**Electron affinity and minimum direct gap across a set of films that contain tellurium**

For this report, 18 films that contain tellurium were studied. Their electron affinity and minimum direct gap, as calculated with HSE06@PBE in GPAW 26.7.0, are shown in the table. For the relaxation of the crystal structures, PBEsol was used, a different method from the one behind these values.

| crystal | crystal structure | film | electron affinity (eV) | minimum direct gap (eV) |
|---|---|---|---|---|
| Hg5Te3Se2(110) | – | 12 Å, Se at the surface | 4.715 | 0.72 |
| CdTe(11-20) | wurtzite | 11.5 Å | 3.540 | 2.21 |
| Hg5Te2S3(110) | – | 10 Å, Te at the surface | 4.155 | 0.86 |
| Cd2TeSe(11-20) | P3m1 | 6.7 Å | 3.632 | 2.43 |
| TeO2(001) | P4_32_12 | 9.3 Å | 2.487 | 4.04 |
| Pb3TeSeS(11-20) | P3m1 | 4.3 Å | 3.118 | 2.09 |
| Zn2Te3O8(001) | C2/c | 17.3 Å | 2.212 | 4.82 |
| ZnBeTeS(010) | Cm | 7.7 Å | 3.026 | 3.32 |
| NaLiGa2Te4(100) | I-4 | 10.1 Å | 3.392 | 2.34 |
| Ge3Te2S(010) | Cm | 4.0 Å | 3.745 | 1.29 |
| GeTe(11-20) | R3m | 8.3 Å | 3.801 | 1.04 |
| NaGaTe2(101) | I4/mcm | 10.4 Å | 3.799 | 1.71 |
| PbTe(001) | rock salt | 9.6 Å | 3.530 | 1.12 |
| Te8Se(100) | C2 | 7.4 Å | 3.857 | 1.30 |
| Li2Te(111) | antifluorite | 14.9 Å | 1.543 | 3.77 |
| LiAgTe(110) | half-Heusler | 11.5 Å | 2.859 | 1.96 |
| MgTe(11-20) | wurtzite | 11.4 Å | 2.894 | 3.44 |
| ZnTe(10-10) | wurtzite | 7.4 Å | 3.041 | 2.62 |

- The electron affinity ranges from 1.543 eV for Li2Te(111) up to 4.715 eV for Hg5Te3Se2(110).
- As a rough trend, the electron affinity is smaller for crystals whose minimum direct gap is larger.
- Cd2TeSe(11-20) departs from this tendency: its minimum direct gap is larger than that of LiAgTe(110) (2.43 eV against 1.96 eV), yet its electron affinity is larger (3.632 eV against 2.859 eV).
- For the crystals that contain lithium, 3 in total, the mean electron affinity is 2.598 eV. For the rest it is 3.437 eV.